### Point defects in crystals that contain copper: maximum gap near the Fermi level and defect formation energy

For 11 point defects in crystals that contain copper, the maximum gap near the Fermi level and defect formation energy were calculated with r2SCAN. The calculations were run in GPAW, and the results are collected in the table below.

```
crystal      crystal structure                                      defect  max. gap near the Fermi level (eV)  defect formation energy (eV)
CuI                zinc blende                Cu vacancy, cell of 31 atoms                                1.89                         −1.13
InCuO2                    R-3m         In-on-Cu antisite, cell of 28 atoms                                0.43                          0.22
KCuH3                   I4/mcm                Cu vacancy, cell of 29 atoms                                1.11                          0.63
Cu7AgO4                   R-3m  Cu vacancy (site 3 of 3), cell of 23 atoms                                0.80                          0.67
Sr2ZrCu2Se5               C2/m           Se interstitial, cell of 31 atoms                                0.61                          1.63
VCu3Se4                  P-43m           Se interstitial, cell of 33 atoms                                0.65                          2.20
Li2Cu2TeSe                P4mm                Te vacancy, cell of 23 atoms                                1.04                          2.30
CuP2                    P2_1/c           Cu interstitial, cell of 25 atoms                                0.55                          2.35
CrCuS2                     R3m         Cu-on-Cr antisite, cell of 28 atoms                                0.62                          2.41
Cu4I3Cl                  P-43m                 I vacancy, cell of 31 atoms                                0.29                          2.65
AlCuS2                   I-42d                 S vacancy, cell of 31 atoms                                2.26                          3.84
```

The defect formation energy ranges from −1.13 eV for the Cu vacancy in CuI to 3.84 eV for the S vacancy in AlCuS2. The defect formation energy and the maximum gap near the Fermi level appear to vary independently of each other within this set.

The defects are neutral. Their energies refer to atoms exchanged with the pure elements.